Table of density and volume per atom for crystals that contain oxygen

We calculated the density and volume per atom of 6 crystals that contain oxygen with LDA, using ABACUS, and collected the results in the table below. Unlike the other columns, the mean atomic mass is simply worked out from the formula.

| crystal | density (g/cm³) | volume per atom (Å³) | mean atomic mass (u) |
|---|---|---|---|
| SiO2 (R32) | 2.04 | 16.29 | 20.03 |
| CaO (rock salt) | 3.58 | 13.02 | 28.04 |
| MgO (rock salt) | 3.71 | 9.01 | 20.15 |
| SrO (rock salt) | 5.30 | 16.22 | 51.81 |
| NiO (rock salt) | 7.54 | 8.23 | 37.35 |
| HfO2 (fluorite) | 11.26 | 10.35 | 70.16 |

Looking at the density, HfO2 comes out on top with 11.26 g/cm³, and SiO2 comes last with 2.04 g/cm³. As a rule of thumb for this table, the higher the density, the higher the mean atomic mass, although the trend is not strict. One exception is MgO compared with CaO: MgO has the higher density of the two (3.71 g/cm³ against 3.58 g/cm³), yet its mean atomic mass is lower (20.15 u against 28.04 u). Why is CaO less dense than MgO when its atoms are heavier? Each atom in CaO has 13.02 Å³ to itself, against 9.01 Å³ in MgO, and that larger volume wins out. We can follow one group of the periodic table in the series MgO 3.71 g/cm³, CaO 3.58 g/cm³, SrO 5.30 g/cm³. The density shows no steady trend along it.